# Data on mean nearest-neighbour distance, electron affinity and ionisation energy for films with (100) faces

Calculations with PBE in VASP 6.6.1 supplied the mean nearest-neighbour distance, electron affinity and ionisation energy shown here for 7 films with (100) faces.

```
crystal,crystal structure,film,mean nearest-neighbour distance (Å),electron affinity (eV),ionisation energy (eV)
CsLiTeO4(100),I-4,12.1 Å,2.0132,3.971,6.65
GeO2(100),rutile,4.5 Å,1.8369,6.081,8.58
CoSbO4(100),I-4m2,3.9 Å,1.9052,6.020,6.15
Al2Ga3Sb5(100),I-4m2,8.8 Å,2.6815,4.077,4.67
Cs2SnCl6(100),Fm-3m,3.8 Å,2.7141,3.954,6.95
Al2GaInN4(100),I-4,6.9 Å,1.8748,4.565,4.76
TiO2(100),C2/m,11.7 Å,1.8500,4.722,7.51
```

Among all entries, Cs2SnCl6(100) shows the largest mean nearest-neighbour distance (2.7141 Å) and GeO2(100) the smallest (1.8369 Å). Electron affinity and mean nearest-neighbour distance tend to move in opposite directions here: where the electron affinity is larger, the mean nearest-neighbour distance is usually smaller. Consider CoSbO4(100) and Al2GaInN4(100). Although the electron affinity of CoSbO4(100) is larger (6.020 eV against 4.565 eV), its mean nearest-neighbour distance is larger: 1.9052 Å against 1.8748 Å. For CsLiTeO4(100) and Cs2SnCl6(100), the electron affinity hardly differs (3.971 eV against 3.954 eV), while the mean nearest-neighbour distance does (2.0132 Å against 2.7141 Å).